Band gap and effective hole mass for a set of crystals of four elements

Below are band gap and effective hole mass of 8 crystals of four elements. They come from AM05 calculations run in Quantum ESPRESSO 7.5. The crystal structures were relaxed beforehand with PBE.

| crystal | band gap (eV) | hole mass (mₑ) |
|---|---|---|
| Y2ScInN4 (I-4m2) | 0.8 | 0.4 |
| LaLu2SbO6 (R32) | 1.0 | 2.2 |
| Li2NbBiO6 (R-3) | 1.2 | 2.2 |
| Y2GaInN4 (I-4m2) | 1.3 | 0.9 |
| Y2AlInN4 (I-4m2) | 1.5 | 0.8 |
| ScGaIn2O6 (R3) | 2.2 | 2.0 |
| NaLuTi2O6 (Amm2) | 2.5 | 1.5 |
| Mg2TiGeO6 (R3) | 3.2 | 1.6 |

Between the effective hole mass and the band gap, this table shows no clear connection. The 5 crystals that contain oxygen have a mean effective hole mass of 1.9 mₑ. The others average 0.7 mₑ.

With AM05, calculated band gaps tend to be smaller than measured ones.